The following table contains calculated volume per atom, density of states near the Fermi level and formation energy for 15 crystals that contain scandium. The calculations used PBE as implemented in Quantum ESPRESSO. Densities obtained with PBE are usually slightly lower than measured, since the calculated volumes are slightly larger.

| crystal | structure | volume per atom (Å³) | DOS within 0.2 eV of the Fermi level (states/eV per atom) | formation energy (eV/atom) |
|---|---|---|---|---|
| ScHf4N5 | I4/m | 11.64 | 0.267 | -1.811 |
| Sc2CO | P-6m2 | 14.13 | 0.060 | -1.793 |
| ScV2BrN2 | P-6m2 | 13.15 | 0.755 | -0.920 |
| Sc2CrSiN4 | P-6m2 | 11.44 | 0.351 | -0.774 |
| LiSc2Pt | Heusler | 18.01 | 0.751 | -0.729 |
| Sc3CoC4 | Immm | 11.10 | 0.384 | -0.519 |
| Sc2In | P6_3/mmc | 23.19 | 1.376 | -0.380 |
| Sc2Al | P6_3/mmc | 21.28 | 1.242 | -0.353 |
| LiScC2 | P4/nmm | 10.84 | 0.219 | -0.351 |
| Sc2Pb | P6_3/mmc | 23.67 | 1.689 | -0.345 |
| ScVSi2 | Pmma | 15.25 | 0.882 | -0.338 |
| Sc2AlBi3 | P-6m2 | 27.79 | 0.394 | -0.287 |
| ScCu2IN2 | I-4m2 | 14.62 | 0.324 | -0.273 |
| ScCd3 | P6_3/mmc | 21.76 | 0.625 | -0.226 |
| Sc2Cu3Ru3C2 | P-4m2 | 13.12 | 0.339 | -0.083 |

The density of states near the Fermi level ranges from 0.060 states/eV per atom for Sc2CO to 1.689 states/eV per atom for Sc2Pb. Crystals with a larger volume per atom generally have a higher density of states near the Fermi level as well.

Sc2CO departs from this tendency: its volume per atom is larger than that of Sc3CoC4 (14.13 Å³ against 11.10 Å³), yet its density of states near the Fermi level is lower (0.060 states/eV per atom against 0.384 states/eV per atom). In addition, Sc2AlBi3 has a larger volume per atom than Sc2Al (27.79 Å³ and 21.28 Å³, respectively) but a lower density of states near the Fermi level (0.394 states/eV per atom and 1.242 states/eV per atom, respectively), which constitutes a further exception. The 4 crystals in the table that contain carbon differ in mean density of states near the Fermi level from the others: 0.251 states/eV per atom compared with 0.787 states/eV per atom.